# Computed effective hole mass and band gap for crystals of space group I-42d

Using SIESTA 5.4.2 with PBE, the effective hole mass and band gap were computed for 6 crystals of space group I-42d. The table below summarises the results. The column of mean atomic mass followed from the formula alone and was not part of the calculated results.

```
crystal  hole mass (mₑ)  band gap (eV)  mean atomic mass (u)
Y2CdS4             0.96          1.682                    60
AlCuSe2            0.37          1.099                    62
Sc2CdS4            0.84          1.222                    47
ScInN2             1.67          1.899                    47
LiPN2              1.22          3.686                    16
CdBi2S4            0.67          1.027                    94
```

The band gap and the effective hole mass generally rose together: a larger band gap mostly went with a larger effective hole mass. This tendency did not hold for AlCuSe2 and CdBi2S4. Although AlCuSe2 had the larger band gap (1.099 eV against 1.027 eV), its effective hole mass of 0.37 mₑ was smaller than the 0.67 mₑ of CdBi2S4. No crystal in the table exceeded ScInN2 in effective hole mass (1.67 mₑ), and none fell below AlCuSe2 (0.37 mₑ).